Table lists 9 crystals of space group R32 with maximum zone-centre phonon frequency without LO shift, mean nearest-neighbour distance and formation energy, calculated with SevenNet-0+D3(BJ) in SevenNet 0.13.0.

```
crystal,"max. phonon at Γ, no LO shift (cm⁻¹)",mean nearest-neighbour distance (Å),formation energy (eV/atom)
Sc2H3Br3,1833.0,2.241,-1.174
SrTiAl2O6,849.2,1.904,-2.936
ZrAl2PbO6,790.2,1.974,-2.655
BaHfAl2O6,784.1,1.994,-3.011
LaYAl2O6,751.5,1.990,-3.437
MgGeO3,719.1,1.938,-2.210
NaLiBi2O6,616.7,2.077,-1.241
RbLiBi2O6,613.4,2.188,-1.150
CsLiBi2O6,578.1,2.227,-1.087
```

The highest formation energy belongs to CsLiBi2O6 (−1.087 eV/atom) and the lowest to LaYAl2O6 (−3.437 eV/atom). Crystals with a larger mean nearest-neighbour distance mostly have a higher formation energy as well.

Exception: BaHfAl2O6 has the larger mean nearest-neighbour distance (1.994 Å vs 1.938 Å for MgGeO3), but its formation energy is lower (−3.011 eV/atom vs −2.210 eV/atom). 4 crystals contain aluminium. Their mean formation energy is −3.010 eV/atom, against −1.372 eV/atom for the rest.

The results do not establish that all these crystals can be prepared. Several may exist only on paper.